### Minimum optical phonon frequency and longitudinal speed of sound of crystals that contain phosphorus

Below are calculated minimum optical phonon frequency and longitudinal speed of sound for 8 crystals that contain phosphorus. Method: PET-OMAD-S, program: UPET.

```
crystal,structure,min. optical phonon at Γ (cm⁻¹),longitudinal speed of sound (km/s)
MoP2,C2/m,178.44,7.2
Nb3AsP2,C2,117.39,6.3
Lu4Sb2AsP,P2/m,32.15,3.1
MgSiAsP,I2_12_12_1,86.39,5.8
TaVMoP3,P-6,169.50,6.6
LiYInP2,Pmmm,-35.39,4.6
In2B3P5,Imm2,75.48,6.7
LiLaGeP2,Pmmm,74.41,4.2
```

As a rule, though with exceptions, the minimum optical phonon frequency is higher where the longitudinal speed of sound is higher. This does not hold for In2B3P5 and Nb3AsP2, though: the longitudinal speed of sound of In2B3P5 is higher (6.7 km/s compared with 6.3 km/s), yet its minimum optical phonon frequency is lower than that of Nb3AsP2 (75.48 cm⁻¹ compared with 117.39 cm⁻¹).

The longitudinal speed of sound hardly differs between TaVMoP3 (6.6 km/s) and In2B3P5 (6.7 km/s), yet the minimum optical phonon frequency does: 169.50 cm⁻¹ against 75.48 cm⁻¹. MoP2 has the highest minimum optical phonon frequency in the table at 178.44 cm⁻¹, and LiYInP2 the lowest at -35.39 cm⁻¹. A negative number in the phonon table marks an imaginary frequency. That means the structure is not stable in this form.